### Computed minimum direct gaps, crystals of space group R3m

The table gives minimum direct gaps for 11 crystals of space group R3m, calculated with revPBE in GPAW 26.7.0. The structures had been relaxed beforehand with PBEsol. Mean atomic mass is not a calculated result. It follows from the formula.

```
crystal	mean atomic mass (u)	minimum direct gap (eV)
Cd2TeSe	108	0.37
ZnHgSeS	94	0.45
Zn2TeS	73	0.47
AlGaSbP	62	0.51
CdPbSeS	108	0.97
MgPbSeS	86	1.20
MgGa3InCdO8	42	2.03
BaTiO3	47	2.65
GaAlN2	31	2.81
BaSr2TiWO8	52	3.53
BaSrHf2O6	68	3.77
```

A higher mean atomic mass tends to go with a smaller minimum direct gap, though not in every case. One exception: BaSrHf2O6 has a higher mean atomic mass than MgGa3InCdO8, 68 u against 42 u, but a larger minimum direct gap, 3.77 eV against 2.03 eV. Taking the 3 crystals that contain barium, the minimum direct gap averages 3.32 eV, against 1.10 eV for the remainder.